# Computed maximum gap near the Fermi level and maximum atomic spin moment of point defects in crystals that contain scandium

For 10 point defects in crystals that contain scandium, the maximum gap near the Fermi level and maximum atomic spin moment were computed at the r2SCAN level with VASP 6.6.1. The values are given in the table.

| crystal | crystal structure | defect | max. gap near the Fermi level (eV) | max. spin moment of an atom (μB) |
|---|---|---|---|---|
| YScTa2O8 | P2 | Hf-doped, cell of 48 atoms | 4.617 | 0.2 |
| Sc3GaO6 | R-3 | Ga vacancy, cell of 39 atoms | 4.202 | 0.4 |
| Sc2AsPO8 | I-4m2 | Sc vacancy (site 1 of 2), cell of 35 atoms | 3.785 | 0.4 |
| La3ScO6 | Amm2 | 16.7% F | 3.363 | 0.2 |
| Sc2GaInO6 | R3 | Sc vacancy (site 1 of 2), cell of 39 atoms | 3.055 | 0.6 |
| ScHfTaO6 | P4_2nm | Hf vacancy, cell of 35 atoms | 2.891 | 0.9 |
| ScAl5N6 | R3 | N vacancy (site 1 of 4), cell of 23 atoms | 2.638 | 0.1 |
| Sc3AlGa2N6 | Cm | Sc vacancy (site 1 of 3), cell of 35 atoms | 1.285 | 0.6 |
| BaSc2Se4O12 | P-1 | Sc interstitial, cell of 39 atoms | 1.123 | 0.3 |
| ScAl2GaO6 | Imm2 | P-doped, cell of 40 atoms | 1.107 | 0.3 |

The calculations placed Hf-doped YScTa2O8 at the top of the range in maximum gap near the Fermi level, with 4.617 eV, and P-doped ScAl2GaO6 at the bottom, with 1.107 eV. The maximum atomic spin moment and the maximum gap near the Fermi level did not follow each other in any evident way. The mean maximum gap near the Fermi level was 1.677 eV among the 3 crystals that contain aluminium and 3.291 eV among the others.